### Table of formation energy, maximum atomic spin moment and degree of spin polarisation near the Fermi level for crystals of space group P-3m1

This table holds calculated values for 8 crystals of space group P-3m1. It gives their formation energy, maximum atomic spin moment and degree of spin polarisation near the Fermi level. PBE in CP2K was used.

| crystal | formation energy (eV/atom) | max. spin moment of an atom (μB) | degree of spin polarisation (%) |
|---|---|---|---|
| Mn3CoTe4 | −0.1399 | 4.348 | 13.3 |
| K2MnAuCl6 | −1.2419 | 4.318 | 77.2 |
| CrAuSe2 | −0.2242 | 3.620 | 38.7 |
| HfCrN2 | −1.0076 | 2.685 | 30.8 |
| NaVS2 | −1.0518 | 2.306 | 100.0 |
| LiVS2 | −1.1274 | 2.282 | 99.6 |
| Li2CoNiO4 | −1.3572 | 0.871 | 82.8 |
| TiAl2Co3 | −0.5903 | 0.443 | 87.0 |

The degree of spin polarisation near the Fermi level and the maximum atomic spin moment tend to move in opposite directions. A higher degree of spin polarisation near the Fermi level mostly goes with a smaller maximum atomic spin moment. The tendency does not hold for K2MnAuCl6 and HfCrN2. The degree of spin polarisation near the Fermi level of K2MnAuCl6 is higher (77.2 %, against 30.8 % for HfCrN2). Its maximum atomic spin moment is larger (4.318 μB, against 2.685 μB). The largest value of the degree of spin polarisation near the Fermi level is 100.0 %, for NaVS2. The smallest is 13.3 %, for Mn3CoTe4.